Crystals of three elements: density and volume per atom

The density and volume per atom given here for 10 crystals of three elements are calculated values, obtained with PET-OMat-S in UPET. The mean atomic mass follows from the composition and is therefore not a calculated result.

```
crystal   structure  density (g/cm³)  volume per atom (Å³)  mean atomic mass (u)
AgRhIr2        P3m1           16.355                  15.1                148.81
FeNi3Pt2     P4/mmm           13.543                  12.7                103.68
PrNi2Sb2     I4/mmm            8.122                  20.5                100.36
In5Sb3P2        R3m            5.137                  32.4                100.13
TiWN           P3m1           11.095                  12.3                 81.90
NiCuRh         Fmm2            9.874                  12.6                 75.05
WMo5N6        P-3m1           10.272                  10.1                 62.30
Sc2ZnGa     Heusler            4.970                  18.8                 56.25
Ti2AlGa        Cmmm            5.000                  16.0                 48.11
B6PN5            R3            3.333                   6.9                 13.82
```

A higher density is in general accompanied by a higher mean atomic mass. One departure is seen for WMo5N6, whose density of 10.272 g/cm³ is higher than the 5.137 g/cm³ of In5Sb3P2, while its mean atomic mass of 62.30 u is lower than the 100.13 u of In5Sb3P2. In5Sb3P2 has the heavier atoms, yet it is less dense than WMo5N6. The reason is the volume per atom, which is 32.4 Å³ for In5Sb3P2 and 10.1 Å³ for WMo5N6. The highest density in the table is found for AgRhIr2 (16.355 g/cm³), the lowest for B6PN5 (3.333 g/cm³).